Calculated formation energy, mean nearest-neighbour distance and density for crystals of space group Cm that contain tellurium

For this part of the report we calculated the formation energy, mean nearest-neighbour distance and density of 8 crystals of space group Cm that contain tellurium using PET-OMat-S in UPET, and the results are collected in the table. The mean atomic mass column is simply worked out from each formula.

```
crystal	formation energy (eV/atom)	mean nearest-neighbour distance (Å)	mean atomic mass (u)	density (g/cm³)
Ge2Sb2Te5	-0.08	2.85	114	5.9
Ge2Bi2Te4S	-0.12	2.78	123	6.3
Ge2Sb2Te3Se2	-0.12	2.75	103	5.6
Ge5Te4S	-0.11	2.73	91	5.6
MgZnTe2	-0.66	2.71	86	4.5
Na2Sb2TeS3	-0.59	2.70	64	4.0
PtGeSb2TeSe4	-0.14	2.59	106	6.6
Ti4TeSe2S5	-1.15	2.46	53	4.1
```

Most of the time, the crystals whose formation energy is higher are also the ones whose mean nearest-neighbour distance is larger. PtGeSb2TeSe4 and MgZnTe2 depart from this pattern. The formation energy is higher for PtGeSb2TeSe4 (-0.14 eV/atom) than for MgZnTe2 (-0.66 eV/atom), yet the mean nearest-neighbour distance of PtGeSb2TeSe4, at 2.59 Å, is smaller than the 2.71 Å found for MgZnTe2. Looking at the formation energy, the two ends are Ge2Sb2Te5 (-0.08 eV/atom) and Ti4TeSe2S5 (-1.15 eV/atom). The 5 crystals that contain germanium have a mean formation energy of -0.11 eV/atom, compared with -0.80 eV/atom for the others.

One limitation is that calculations like this say nothing about whether each crystal can be made. Some are so far only on paper.